**Crystals of space group P4/mmm: maximum atomic spin moment and density of states near the Fermi level**

The table lists 13 crystals of space group P4/mmm with their maximum atomic spin moment and density of states near the Fermi level. All values were calculated with PBEsol in GPAW 26.7.0.

| crystal | max. spin moment of an atom (μB) | DOS within 0.2 eV of the Fermi level (states/eV per atom) |
|---|---|---|
| Fe3Ni4Pt | 2.78 | 0.74 |
| Nb2MnFe | 1.00 | 0.78 |
| Fe4Co3Ni | 2.74 | 0.98 |
| Al5CoW2 | 1.25 | 0.42 |
| Zn2CrFe | 2.63 | 0.78 |
| FeNiPd2 | 3.10 | 0.80 |
| Mn3BN3 | 2.61 | 0.65 |
| Mn3Cu5Ag2 | 3.33 | 0.60 |
| Ba2HfRuO6 | 0.93 | 0.39 |
| Al3Co2Ir | 0.14 | 0.40 |
| Fe4Co3Pt | 2.79 | 0.71 |
| TiCo6AgC2 | 0.96 | 0.77 |
| TiRuCN | 0.18 | 0.85 |

These crystals show no clear relation between density of states near the Fermi level and maximum atomic spin moment. 6 crystals in the table contain iron. Their mean density of states near the Fermi level is 0.80 states/eV per atom. The rest average 0.58 states/eV per atom.